# Calculated volume per atom and density of states near the Fermi level of crystals of four elements

Using VASP 6.6.1 with PBE, I obtained volume per atom and density of states near the Fermi level for 14 crystals of four elements. These are listed in the table.

| crystal | structure | volume per atom (Å³) | DOS within 0.2 eV of the Fermi level (states/eV per atom) |
|---|---|---|---|
| TiSnSO2 | P4/mmm | 15.39 | 0.08 |
| GeSnPbC | P-4m2 | 24.18 | 0.22 |
| Al2GePbC | P3m1 | 19.28 | 0.24 |
| Ca2CdCuS4 | P4/mmm | 20.97 | 0.33 |
| SrCu4TeC | R3m | 17.15 | 0.35 |
| HfTiSi3Ge | C2 | 15.71 | 0.35 |
| GaCoCuAs | Pmn2_1 | 14.28 | 0.40 |
| BaCaRu2O6 | I-42m | 12.57 | 0.43 |
| ZrHfTa2Si4 | Pmm2 | 17.07 | 0.45 |
| TaWMoP3 | Cm | 15.03 | 0.50 |
| HfTa3Si3Ge | Pm | 16.16 | 0.54 |
| TaVWC2 | R3m | 11.57 | 0.63 |
| TiNbAl2Ni4 | P4/mmm | 13.15 | 0.86 |
| Fe2CoNiB2 | Fmm2 | 8.88 | 0.93 |

Crystals with a higher density of states near the Fermi level mostly have a smaller volume per atom. An exception is SrCu4TeC: its density of states near the Fermi level (0.35 states/eV per atom) is higher than that of TiSnSO2 (0.08 states/eV per atom), yet its volume per atom (17.15 Å³) is larger than that of TiSnSO2 (15.39 Å³).

The densities here are likely slightly too low, since PBE usually gives volumes slightly larger than measured.